Calculated volume per atom and density of crystals of the WC type

The calculations cover 9 crystals of the WC type. They were run with PBE in VASP 6.6.1. The table collects the resulting volume per atom and density. Mean atomic mass needs no calculation of the crystal. The formula fixes it.

```
crystal  mean atomic mass (u)  volume per atom (Å³)  density (g/cm³)
TiC                        30                 10.82              4.6
GdO                        87                 15.37              9.4
BiC                       110                 17.75             10.3
NaCu                       43                 17.78              4.0
SnO                        67                 18.84              5.9
CaBe                       25                 25.53              1.6
ScPb                      126                 25.75              8.1
SrBe                       48                 31.16              2.6
CsCu                       98                 51.07              3.2
```

The density is highest for BiC (10.3 g/cm³). It is lowest for CaBe (1.6 g/cm³). The mean atomic mass and the density tend to go together. A higher mean atomic mass mostly comes with a higher density. One exception is SrBe against TiC. SrBe has the higher mean atomic mass (48 u against 30 u). Yet its density is lower: 2.6 g/cm³ against 4.6 g/cm³. Density is mean atomic mass divided by volume per atom. SrBe has the heavier atoms. But its volume per atom is 31.16 Å³, compared with 10.82 Å³ for TiC. That larger volume makes SrBe the less dense crystal.